Each of the 8 crystals that contain oxygen in the table was calculated with vdW-DF-cx in SIESTA 5.4.2, and the columns give the resulting volume per atom and band gap.

```
crystal                    volume per atom (Å³)  band gap (eV)
ZrNbPb2O6 (I4mm)                           13.8           0.00
Sr2HfTiO6 (Fm-3m)                          12.8           2.52
Lu2AlGaO6 (Cm)                             11.7           3.12
MgO (rock salt)                             9.7           4.46
Ba2PdO3 (Immm)                             17.3           0.00
HfSn3O8 (P-4m2)                            11.6           0.94
CaTiO3 (cubic perovskite)                  11.5           1.89
Li4ZrTiO6 (C2)                              9.4           2.93
```

The largest volume per atom in the table belongs to Ba2PdO3 (17.3 Å³), the smallest to Li4ZrTiO6 (9.4 Å³). The volume per atom generally runs against the band gap: a larger band gap mostly comes with a smaller volume per atom. Compare Sr2HfTiO6 and HfSn3O8: the band gap is 2.52 eV for Sr2HfTiO6 and 0.94 eV for HfSn3O8, yet the volume per atom of Sr2HfTiO6, 12.8 Å³, is larger than that of HfSn3O8, 11.6 Å³.